### Table of crystals that contain lithium with band gap and density

Here we collect band gap and density of 13 crystals that contain lithium, each value calculated with PBEsol using VASP.

```
crystal,structure,band gap (eV),density (g/cm³)
Li2La2Si2Pb,Cmc2_1,0.00,5.862
SrLi2TaNbO7,I4mm,1.59,5.745
LiFeAs,P4/nmm,0.00,5.416
Li2PdO2,Immm,1.19,4.939
Li3TlTeSe2,P4/mmm,0.00,4.677
Li2TaNbS6,R-3,0.00,4.325
LiMn4O8,R-3m,0.00,4.312
Li3Ti8O16,P-4m2,0.00,3.756
Rb2LiInCl6,Fm-3m,2.91,3.270
Li2CrO4,Cmcm,2.41,2.899
NaLiV2O6,C2/c,3.11,2.809
NaLi3B4O8,P1,4.84,2.139
LiMgH3,R3c,3.87,1.238
```

The density is highest for Li2La2Si2Pb (5.862 g/cm³) and lowest for LiMgH3 (1.238 g/cm³). The table shows the band gap mostly running against the density: higher density, smaller band gap. Not every pair follows the pattern. For SrLi2TaNbO7 and LiMn4O8, the densities are 5.745 g/cm³ and 4.312 g/cm³, so SrLi2TaNbO7 has the higher density, yet the band gaps are 1.59 eV and 0.00 eV, and the band gap of SrLi2TaNbO7 is the larger one.

Calculations with PBEsol usually underestimate band gaps compared with measured ones.